**Results for crystals that contain lanthanum: band gap and elastic constant C33**

The table lists the band gap and elastic constant C33 of 13 crystals that contain lanthanum. I calculated all values with PBE in CP2K 2026.2.

```
crystal     structure  band gap (eV)  C33 (GPa)
LaHS           P4/nmm            0.0      90.06
LaAgBiSb       P4/nmm            0.0      69.04
LaPd2Sn        P4/mmm            0.0      99.46
LaIn2Sn        P4/mmm            0.0      74.97
LaTi2S4I       P4/mmm            0.0      69.50
LaIn2N3         P-3m1            0.2     240.98
La2AsClF2        P4mm            0.2      97.77
LaSc2S4Br      P4/mmm            0.6      73.68
LaScIn2O6       P-6m2            1.2     172.96
LaScO3          P-6m2            1.3     337.11
NaLaTi2O6      P4/mmm            1.9     313.58
LaTaSiGeO8      I-4m2            3.0     436.85
LaLuO3       P6_3/mmc            3.2     194.64
```

Where the band gap is larger, the elastic constant C33 is mostly higher too. Against this trend, LaSc2S4Br has an elastic constant C33 of 73.68 GPa, which is lower than the 99.46 GPa of LaPd2Sn, although its band gap of 0.6 eV is larger than the 0.0 eV of LaPd2Sn. Crystals that contain oxygen (5 of them) average 291.03 GPa in elastic constant C33, while the others average 101.93 GPa.